Calculated minimum optical phonon frequency and Poisson's ratio of crystals of space group P-6m2

For 8 crystals of space group P-6m2, we collect here the minimum optical phonon frequency and Poisson's ratio as calculated with PET-OMat-S using UPET 0.3.1.

| crystal | min. optical phonon at Γ (cm⁻¹) | Poisson's ratio |
|---|---|---|
| Ti3SeS2 | 150.17 | 0.205 |
| NbCrAlC | 84.96 | 0.230 |
| Co2NiRu | 115.10 | 0.280 |
| Mn6InSn | 98.91 | 0.284 |
| Y5GaN6 | 77.30 | 0.335 |
| CuAuSn2 | 42.98 | 0.346 |
| MgTiIn2N4 | 84.93 | 0.348 |
| Ni7Si4 | 62.40 | 0.359 |

There is a general trend for the Poisson's ratio to be lower where the minimum optical phonon frequency is higher. Co2NiRu does not fit this tendency: its minimum optical phonon frequency is higher than that of NbCrAlC (115.10 cm⁻¹ against 84.96 cm⁻¹), yet its Poisson's ratio is higher (0.280 against 0.230).